# Density of states near the Fermi level, Fermi velocity, mean nearest-neighbour distance and density across crystals that contain nitrogen

The table lists density of states near the Fermi level, Fermi velocity, mean nearest-neighbour distance and density for 16 crystals that contain nitrogen, calculated with OFR2 in VASP.

| crystal | structure | DOS within 0.2 eV of the Fermi level (states/eV per atom) | mean Fermi velocity (×10⁵ m/s) | mean nearest-neighbour distance (Å) | density (g/cm³) |
|---|---|---|---|---|---|
| LaN2 | I4/mmm | 0.641 | 4.62 | 1.700 | 6.6 |
| ZrTi2N | Cmmm | 0.446 | 3.60 | 2.113 | 5.6 |
| ZrNbCN | R3m | 0.336 | 6.55 | 2.243 | 7.5 |
| InN | WC type | 0.167 | 3.76 | 2.364 | 8.2 |
| TaN | rock salt | 0.416 | 9.79 | 2.197 | 15.3 |
| WN | WC type | 0.511 | 7.08 | 2.192 | 16.1 |
| ZrHfCN | R3m | 0.241 | 8.49 | 2.287 | 10.1 |
| ZrHf2N | Cmmm | 0.441 | 4.00 | 2.224 | 11.1 |
| ZrTiCN | R3m | 0.303 | 6.59 | 2.205 | 6.2 |
| TiN | WC type | 0.517 | 2.90 | 2.143 | 5.3 |
| MoN | WC type | 0.549 | 6.24 | 2.177 | 9.1 |
| Mg2InN | R-3m | 0.279 | 5.45 | 2.388 | 4.4 |
| Hf2TiN | Cmmm | 0.621 | 3.07 | 2.169 | 10.8 |
| Hf2NbN | Cmmm | 0.492 | 3.71 | 2.188 | 12.0 |
| Ga2PN | P4/mmm | 0.425 | 5.37 | 2.362 | 5.8 |
| InCd2N | R-3m | 0.419 | 5.06 | 2.529 | 7.9 |

The largest mean nearest-neighbour distance in the table belongs to InCd2N (2.529 Å), the smallest to LaN2 (1.700 Å). In most pairs of crystals, the one with the higher density of states near the Fermi level has the smaller mean nearest-neighbour distance. Compare Ga2PN and ZrTiCN: density of states near the Fermi level is 0.425 states/eV per atom and 0.303 states/eV per atom, mean nearest-neighbour distance is 2.362 Å and 2.205 Å. So Ga2PN has the higher density of states near the Fermi level but the larger mean nearest-neighbour distance.